## Calculated density of states near the Fermi level, bulk modulus and mean nearest-neighbour distance of crystals of two elements

Each row of the table is one of 8 crystals of two elements. The columns give the density of states near the Fermi level, bulk modulus and mean nearest-neighbour distance from r2SCAN calculations. VASP 6.6.1 was used for all of them.

```
crystal              DOS within 0.2 eV of the Fermi level (states/eV per atom)  bulk modulus (GPa)  mean nearest-neighbour distance (Å)
NbC (rock salt)                                                          0.363               311.0                                2.254
AlPd3 (Cu3Au type)                                                       0.754               184.1                                2.740
AlCu3 (Cu3Au type)                                                       0.290               147.4                                2.578
CdPd (P4/mmm)                                                            0.248               129.5                                2.833
Au2Bi (cubic Laves)                                                      0.223               110.9                                3.002
ScAl3 (Cu3Au type)                                                       0.288                94.3                                2.889
AgSe (zinc blende)                                                       0.887                57.4                                2.557
MnIn2 (P4/mmm)                                                           0.533                48.8                                2.817
```

A higher density of states near the Fermi level usually means a smaller mean nearest-neighbour distance in this table. The link is a tendency, not an exact one. AlPd3 and NbC do not fit the tendency. AlPd3 has a higher density of states near the Fermi level (0.754 states/eV per atom, against 0.363 states/eV per atom for NbC). Its mean nearest-neighbour distance is larger all the same (2.740 Å, against 2.254 Å). MnIn2 and AlCu3 give another counterexample. Here MnIn2 has a higher density of states near the Fermi level than AlCu3, at 0.533 states/eV per atom versus 0.290 states/eV per atom. But the mean nearest-neighbour distance of MnIn2 is larger, at 2.817 Å versus 2.578 Å. The range of the density of states near the Fermi level runs from 0.223 states/eV per atom for Au2Bi to 0.887 states/eV per atom for AgSe.